## Crystals that contain tin compared by formation energy and volume per atom

This table gives calculated formation energy and volume per atom of 10 crystals that contain tin. The calculations were done with LDA in VASP. The mean atomic masses were not computed but derived from the formulas.

```
crystal            formation energy (eV/atom)  mean atomic mass (u)  volume per atom (Å³)
SiSnS4 (P-3m1)                          0.207                 45.84                45.719
Si3Sn4Pb (Pmm2)                         0.201                 95.79                28.867
K2SnBi2S6 (P-31m)                      −0.768                 73.38                26.344
SiSn (Pmma)                             0.141                 73.40                26.148
SiGeSn (Cm)                             0.084                 73.14                25.087
SnSe2 (I4/mcm)                         −0.240                 92.22                24.161
Si2Ge3Sn (Imm2)                         0.038                 65.46                22.878
Ge4SnSe3S2 (R3m)                       −0.310                 71.03                21.195
Fe3Sn (Fm-3m)                           0.040                 71.56                12.411
Al2CdSnO6 (P-6m2)                      −1.949                 38.11                11.918
```

- At 45.719 Å³, the volume per atom of SiSnS4 is the largest in the table. At 11.918 Å³, that of Al2CdSnO6 is the smallest.
- Crystals with higher formation energies mostly have larger volumes per atom as well.
- Compare Fe3Sn and K2SnBi2S6. With 0.040 eV/atom, the formation energy of Fe3Sn is higher than the −0.768 eV/atom of K2SnBi2S6, yet its volume per atom, 12.411 Å³, is smaller than 26.344 Å³.
- The 5 crystals that contain silicon have a mean volume per atom of 29.740 Å³, the others one of 19.206 Å³.